Calculated values of minimum optical phonon frequency, formation energy, maximum zone-centre phonon frequency without LO shift and mean nearest-neighbour distance are reported here for 7 crystals of space group R3. They were obtained with SevenNet 0.13.0 at the SevenNet-0+D3(BJ) level.

```
crystal    min. optical phonon at Γ (cm⁻¹)  formation energy (eV/atom)  max. phonon at Γ, no LO shift (cm⁻¹)  mean nearest-neighbour distance (Å)
In3BiO6                                104                     -1.5734                                557.39                                2.170
HfZn2SnO6                              105                     -2.1398                                636.34                                2.045
Zn2HgO3                                 39                     -1.0275                                518.23                                2.032
Mg2GeSnO6                              163                     -2.2382                                645.11                                1.967
Mg2HfSiO6                              169                     -3.0205                                703.92                                1.887
Mg2ZrSiO6                              187                     -2.9452                                703.80                                1.886
Mg2TiSiO6                              208                     -2.9210                                733.09                                1.861
```

The formation energy ranges from -3.0205 eV/atom for Mg2HfSiO6 to -1.0275 eV/atom for Zn2HgO3. Crystals with a higher formation energy generally have a lower maximum zone-centre phonon frequency without LO shift, although the trend is not without exceptions. The trend does not hold for Mg2TiSiO6 and Mg2HfSiO6. The formation energy is higher for Mg2TiSiO6 (-2.9210 eV/atom) than for Mg2HfSiO6 (-3.0205 eV/atom), but the maximum zone-centre phonon frequency without LO shift of Mg2TiSiO6, 733.09 cm⁻¹, is higher than the 703.92 cm⁻¹ of Mg2HfSiO6.